# Elastic constant C13 and estimated Vickers hardness across crystals of space group I-4m2 that contain antimony

For 16 crystals of space group I-4m2 that contain antimony, the table gives the elastic constant C13 and estimated Vickers hardness as MACE-MPA-0 calculations in MACE yield them.

| crystal | C13 (GPa) | estimated Vickers hardness (GPa) |
|---|---|---|
| Al5SbAs2P2 | 64.8 | 5.51 |
| Al5SbAs4 | 61.9 | 4.77 |
| Ga2BSbAs2 | 59.9 | 3.88 |
| Al3SbAs2 | 56.4 | 4.46 |
| AlGa2SbAs2 | 48.3 | 4.40 |
| In3SbP2 | 45.9 | 3.40 |
| AlIn2SbAs2 | 45.1 | 3.42 |
| AlIn2Sb2P | 41.9 | 3.39 |
| Ga2InSbAs2 | 41.9 | 3.75 |
| GaIn2SbAs2 | 41.1 | 3.17 |
| In3SbAs2 | 39.9 | 2.83 |
| AlGa2Sb3 | 39.7 | 3.87 |
| In5Sb2As3 | 39.3 | 2.79 |
| GaIn2Sb3 | 36.1 | 2.99 |
| AlIn2Sb3 | 36.0 | 2.89 |
| GaIn4Sb5 | 35.3 | 2.81 |

In5Sb2As3 has the lowest estimated Vickers hardness of the set and Al5SbAs2P2 the highest, with 2.79 GPa and 5.51 GPa. A higher estimated Vickers hardness usually goes with a higher elastic constant C13, although the trend is not strict. Compare AlGa2Sb3 with AlIn2Sb2P: the estimated Vickers hardness of AlGa2Sb3, 3.87 GPa, exceeds that of AlIn2Sb2P, 3.39 GPa, yet the elastic constant C13 of AlGa2Sb3, 39.7 GPa, is lower than the 41.9 GPa of AlIn2Sb2P. Another pair runs against the tendency. Although Ga2InSbAs2 shows the higher estimated Vickers hardness (3.75 GPa, compared with 3.40 GPa for In3SbP2), its elastic constant C13 of 41.9 GPa is lower than that of In3SbP2 (45.9 GPa). Ga2BSbAs2 and AlGa2Sb3 have nearly the same estimated Vickers hardness, 3.88 GPa and 3.87 GPa, but their elastic constant C13 differs clearly: 59.9 GPa against 39.7 GPa. Averaged over the 10 crystals that contain indium, the estimated Vickers hardness comes to 3.14 GPa, compared with 4.48 GPa for the rest.